For 8 point defects in crystals that contain chlorine, defect formation energy, maximum shift of a host atom and gap between filled and empty levels as calculated with PBEsol using Quantum ESPRESSO.

```json
[
  {"crystal": "CsAuCl3", "crystal structure": "I4/mmm", "defect": "Cl-on-Au antisite (4-fold site), cell of 30 atoms", "defect formation energy (eV)": 0.94, "max. shift of a host atom (Å)": 0.4, "gap between filled and empty levels (eV)": 0.17},
  {"crystal": "CsSr2AsCl2", "crystal structure": "P-6m2", "defect": "Sr-on-Cs antisite, cell of 24 atoms", "defect formation energy (eV)": 1.20, "max. shift of a host atom (Å)": 0.4, "gap between filled and empty levels (eV)": 0.00},
  {"crystal": "K4NaCl5", "crystal structure": "C2/m", "defect": "Li interstitial, cell of 31 atoms", "defect formation energy (eV)": 1.50, "max. shift of a host atom (Å)": 0.4, "gap between filled and empty levels (eV)": 0.00},
  {"crystal": "Na6S2ClO8F", "crystal structure": "Fm-3m", "defect": "Na interstitial, cell of 37 atoms", "defect formation energy (eV)": 2.51, "max. shift of a host atom (Å)": 0.8, "gap between filled and empty levels (eV)": 0.00},
  {"crystal": "CaCl2", "crystal structure": "fluorite", "defect": "Cl vacancy, cell of 23 atoms", "defect formation energy (eV)": 4.33, "max. shift of a host atom (Å)": 0.1, "gap between filled and empty levels (eV)": 0.47},
  {"crystal": "BaCl2", "crystal structure": "Pnma", "defect": "Cl vacancy (3-fold site), cell of 23 atoms", "defect formation energy (eV)": 4.41, "max. shift of a host atom (Å)": 0.1, "gap between filled and empty levels (eV)": 0.49},
  {"crystal": "K2PdCl4", "crystal structure": "P4/mmm", "defect": "K vacancy, +0.75% biaxial strain in the (001) plane, cell of 27 atoms", "defect formation energy (eV)": 4.50, "max. shift of a host atom (Å)": 0.2, "gap between filled and empty levels (eV)": 0.00},
  {"crystal": "Sr3AsCl3", "crystal structure": "Pm-3m", "defect": "Cl vacancy, cell of 27 atoms", "defect formation energy (eV)": 4.55, "max. shift of a host atom (Å)": 0.0, "gap between filled and empty levels (eV)": 0.40}
]
```

Maximum shift of a host atom tends to fall as gap between filled and empty levels rises in this table. For the Cl-on-Au antisite in CsAuCl3 the gap between filled and empty levels is larger than for the K vacancy in K2PdCl4 (0.17 eV, 0.00 eV), but the maximum shift of a host atom is larger (0.4 Å, 0.2 Å).

All defects are neutral. Energies assume exchange of atoms with the pure elements.